Formation energy, mean nearest-neighbour distance and minimum direct gap in a set of crystals of space group Cm that contain sulfur

This section reports calculated values of the formation energy, mean nearest-neighbour distance and minimum direct gap for 13 crystals of space group Cm that contain sulfur. All calculations were carried out in the unnamed plane-wave code at the r2SCAN level.

| crystal | formation energy (eV/atom) | mean nearest-neighbour distance (Å) | minimum direct gap (eV) |
|---|---|---|---|
| Zn2CdTe2S | -0.64 | 2.487 | 1.2 |
| ZnCdHg4S6 | -0.45 | 2.462 | 0.4 |
| HfSnS4 | -0.95 | 2.451 | 1.0 |
| Cd2HgSeS2 | -0.61 | 2.565 | 0.7 |
| Mg4Te3S | -1.17 | 2.631 | 2.5 |
| ZnAu2SnSe3S | -0.30 | 2.432 | 0.2 |
| LaScTa2S8 | -1.48 | 2.406 | 1.2 |
| BeCu2SiSeS3 | -0.66 | 2.194 | 1.7 |
| Cu2HgGeTeSeS2 | -0.28 | 2.385 | 0.2 |
| Li2MgSiSe3S | -1.18 | 2.308 | 3.0 |
| In4Te5S | -0.48 | 2.679 | 1.0 |
| MgAu2SiSe3S | -0.49 | 2.311 | 1.0 |
| Mg2Zn4Te3S3 | -0.89 | 2.448 | 1.2 |

Ordering the crystals by formation energy shows that the minimum direct gap mostly runs the other way. Those with a higher formation energy usually have a smaller minimum direct gap. Against this tendency, Zn2CdTe2S has a higher formation energy than HfSnS4 (-0.64 eV/atom and -0.95 eV/atom) but a larger minimum direct gap (1.2 eV and 1.0 eV).